### Calculated volume per atom and net spin moment per atom of crystals that contain rubidium

The table lists the volume per atom and net spin moment per atom of 17 crystals that contain rubidium, calculated with PBEsol in VASP.

| crystal | structure | volume per atom (Å³) | net moment per atom (μB) |
|---|---|---|---|
| Rb2MnF6 | Fm-3m | 16.78 | 0.33 |
| CsRbMnHgF6 | P4/nmm | 19.36 | 0.30 |
| CsRbMnHgF6 | F-43m | 19.66 | 0.30 |
| RbSmS2 | R-3m | 27.77 | 1.25 |
| Rb2CrF6 | Fm-3m | 16.87 | 0.22 |
| RbNdTe2 | R-3m | 37.99 | 0.75 |
| Rb3MnF6 | I4/mmm | 18.68 | 0.40 |
| RbCoF3 | P4/mmm | 13.55 | 0.00 |
| Rb2DyCuCl6 | Fm-3m | 26.27 | 0.50 |
| Rb2KFeF6 | Fm-3m | 17.38 | 0.50 |
| CsRbNi2Cl6 | P-6m2 | 24.67 | 0.40 |
| RbKMn2F6 | Fm-3m | 14.66 | 0.00 |
| Rb2CuCl4 | Cmce | 27.20 | 0.13 |
| RbKMn2O3 | R-3m | 23.37 | 1.13 |
| Rb2NiO2 | I4/mmm | 22.10 | 0.40 |
| RbVCuN2 | P-4m2 | 15.76 | 0.17 |
| Rb2LiMoF6 | Fm-3m | 14.31 | 0.30 |

On the whole, the net spin moment per atom rose with the volume per atom, though not in every case. This did not hold for Rb2CuCl4 and Rb2KFeF6. Rb2CuCl4 had a larger volume per atom (27.20 Å³, against 17.38 Å³ for Rb2KFeF6), and yet its net spin moment per atom was smaller: 0.13 μB against 0.50 μB. Taken as a group, the 9 crystals that contain fluorine averaged 0.26 μB in net spin moment per atom, the remaining ones 0.59 μB.